Change in volume per atom and distance to the site's neighbours in point defects in crystals that contain tin

Below you find the change in volume per atom and distance to the site's neighbours of 12 point defects in crystals that contain tin. None of these values were measured. They were calculated with SevenNet-l3i5 in SevenNet 0.13.0.

```
crystal      crystal structure                      defect  change in volume (%)  mean distance to neighbours (Å)
SiGe2SnO8                 Cmm2                    12.5% Ga                 0.365                           1.9915
Si8GeSn3                  P31m                    12.5% Sb                 4.589                           2.7558
HfGeSn2N4                   Cm  Al-doped, cell of 32 atoms                -0.390                           1.9062
TaSnS2                P6_3/mmc  Se-doped, cell of 32 atoms                 0.788                           2.5942
Si2SnO6                     C2  In-doped, cell of 36 atoms                 0.523                           2.0498
Si5SnN8                     Pm  Ge-doped, cell of 28 atoms                 1.762                           1.8840
HfSn3O8                   Pmmm  Fe-doped, cell of 24 atoms                -1.166                           2.0606
Si6SnC7                    R3m                    5.56% Ga                 0.974                           2.0536
Sn3Pb4Se5S2               Imm2  Al-doped, cell of 28 atoms                -1.246                           2.6986
Ge7Sn                     Amm2                    3.57% As                 0.690                           2.5746
GeSn2C                      Cm  Al-doped, cell of 36 atoms                -1.692                           1.9831
HfSiSn2O8                 Cmmm  Cl-doped, cell of 24 atoms                 6.155                           2.3884
```

Does the distance to the site's neighbours depend on the change in volume per atom here? The table gives no clear sign of it. Let us start with the change in volume per atom. Cl-doped HfSiSn2O8 has the largest change in volume per atom in the table, at 6.155 %. Al-doped GeSn2C has the smallest, at -1.692 %. Take the 6 crystals that contain silicon. Their change in volume per atom averages 2.395 %. The other crystals average -0.503 %.